### Computed density of states near the Fermi level and work function of films with (100) faces

We run BLYP calculations in VASP on 6 films with (100) faces and collect their density of states near the Fermi level and work function in the table below. We don't relax the structures in these runs. That step uses PBEsol, a different method, and happens first.

| crystal | crystal structure | film | DOS within 0.2 eV of the Fermi level (states/eV per atom) | work function (eV) |
|---|---|---|---|---|
| ScTaAl2(100) | Pmn2_1 | 7.6 Å | 0.845 | 3.1 |
| TaNb3N4(100) | Imm2 | 7.4 Å | 0.507 | 3.7 |
| LaRu2Si2(100) | I4/mmm | 8.4 Å | 0.721 | 3.9 |
| HfPtGe2(100) | Pmn2_1 | 7.6 Å | 0.560 | 4.1 |
| TlCu2Se2(100) | I4/mmm | 3.8 Å | 0.303 | 4.6 |
| Cu2GeSe2S(100) | Imm2 | 11.7 Å | 0.444 | 4.9 |

If we compare any two crystals, the one with the larger work function most often has the lower density of states near the Fermi level. One exception shows up with LaRu2Si2(100) and TaNb3N4(100): LaRu2Si2(100) has the larger work function (3.9 eV against 3.7 eV), and still its density of states near the Fermi level is higher, 0.721 states/eV per atom against 0.507 states/eV per atom. Of all these crystals, ScTaAl2(100) shows the smallest work function at 3.1 eV, while Cu2GeSe2S(100) reaches 4.9 eV, the largest work function here.